Screening silicon-doped crystals by change in volume per atom and substitution energy

For each of 12 silicon-doped crystals, we calculated the change in volume per atom and substitution energy with MACE-MPA-0, using MACE 0.3.16.

```
crystal        crystal structure                      defect  change in volume (%)  substitution energy (eV)
Ag3SbS3                      R3c  Si-doped, cell of 28 atoms                  -1.1                     0.114
Al3Ga3As4P2                 P3m1  Si-doped, cell of 36 atoms                  -0.9                     0.543
Al4C3                       R-3m  Si-doped, cell of 28 atoms                  -0.4                     0.732
Al4Ga2Sb3As2P                 Pm  Si-doped, cell of 24 atoms                  -0.8                     0.781
Ga2In3Sb3As2                  Cm  Si-doped, cell of 30 atoms                  -0.9                     0.809
AlIr                   CsCl type  Si-doped, cell of 32 atoms                  -0.3                     1.070
Al2Ga2SbAs3                 Amm2  Si-doped, cell of 48 atoms                  -0.4                     1.339
ScZnAlO4                     R3m  Si-doped, cell of 28 atoms                  -0.3                     1.846
InN                     wurtzite  Si-doped, cell of 36 atoms                   2.8                     2.019
MgAl2O4                     Imma  Si-doped, cell of 28 atoms                  -0.1                     2.913
MgSe                    wurtzite  Si-doped, cell of 72 atoms                   0.5                     4.561
Al5GaAs2N4                  P3m1  Si-doped, cell of 48 atoms                   3.3                     5.343
```

Sorting the table by substitution energy shows the change in volume per atom mostly increasing along with it. Compare Si-doped Ga2In3Sb3As2 and Si-doped Al4C3. The substitution energy of Si-doped Ga2In3Sb3As2 (0.809 eV) is higher than that of Si-doped Al4C3 (0.732 eV), but the change in volume per atom of Si-doped Ga2In3Sb3As2 (-0.9 %) is smaller than that of Si-doped Al4C3 (-0.4 %).